## Comparison of single layers by effective electron mass and energy above the bulk

Calculated values of effective electron mass and energy above the bulk for 6 single layers are collected in the table. All calculations used LDA and were run in GPAW.

```
crystal   electron mass (mₑ)  energy above the bulk (J/m²)
BiSbTe3                0.088                          0.32
Bi2TeSe2               0.089                          0.29
InSe                   0.165                          0.16
Si3H                   0.209                          0.15
Al2SeS                 0.472                          0.13
BN                     0.924                          0.16
```

- The effective electron mass broadly decreases as the energy above the bulk increases across the table.
- BN is an exception: its energy above the bulk is higher than that of Si3H (0.16 J/m² against 0.15 J/m²), yet its effective electron mass is larger (0.924 mₑ against 0.209 mₑ).
- No crystal in the table exceeds BiSbTe3 in energy above the bulk, at 0.32 J/m², and none falls below Al2SeS, at 0.13 J/m².